Values: maximum atomic spin moment and maximum gap near the Fermi level of 16 point defects in crystals that contain magnesium, obtained from PBE calculations run in VASP. Each structure was first relaxed with PBEsol.

```
crystal     crystal structure                                      defect  max. spin moment of an atom (μB)  max. gap near the Fermi level (eV)
Mg2Ge            antifluorite                Mg vacancy, cell of 23 atoms                              0.00                                 0.2
MgH2                     Imma   H vacancy (2-fold site), cell of 71 atoms                              0.05                                 1.2
Li6MgCl8                Fm-3m  Cl vacancy (5-fold site), cell of 29 atoms                              0.06                                 3.6
Mg3H2Cl4               I4/mmm  Mg vacancy (4-fold site), cell of 35 atoms                              0.10                                 3.9
Mg2SiGeN4                  Pc                  Ga-doped, cell of 32 atoms                              0.12                                 3.2
CaMgO2                   R-3m                Mg vacancy, cell of 27 atoms                              0.20                                 4.7
MgZn7O8                  P3m1                   P-doped, cell of 48 atoms                              0.26                                 0.3
MgAl2H8                     –           Cd-doped, sheet, cell of 44 atoms                              0.30                                 2.7
MgZnO2                   R-3m                   N-doped, cell of 28 atoms                              0.32                                 2.2
Mg3Zn2CdO6               P3m1                                     4.17% N                              0.37                                 1.0
MgZn4Se4S                 R3m                  Bi-doped, cell of 30 atoms                              0.41                                 1.3
MgCdCl4                   I-4                  Au-doped, cell of 30 atoms                              0.42                                 1.9
Mg2Ti3O8               P6_3mc  Mg vacancy (4-fold site), cell of 25 atoms                              0.52                                 1.9
MgGa2GeN4                 I-4                Ge vacancy, cell of 39 atoms                              0.54                                 1.2
Mg4ZnO5                  C2/m                  Cu-doped, cell of 50 atoms                              0.58                                 1.9
Mg3MnO4                  C2/m         Mg-on-Mn antisite, cell of 32 atoms                              4.38                                 1.6
```

Of all entries, the Mg vacancy in CaMgO2 has the largest maximum gap near the Fermi level, at 4.7 eV, while the Mg vacancy in Mg2Ge has the smallest, at 0.2 eV. In this table, maximum gap near the Fermi level and maximum atomic spin moment show no clear relation. Averaged over the 3 crystals that contain chlorine, the maximum gap near the Fermi level is 3.1 eV, against 1.8 eV for the remainder.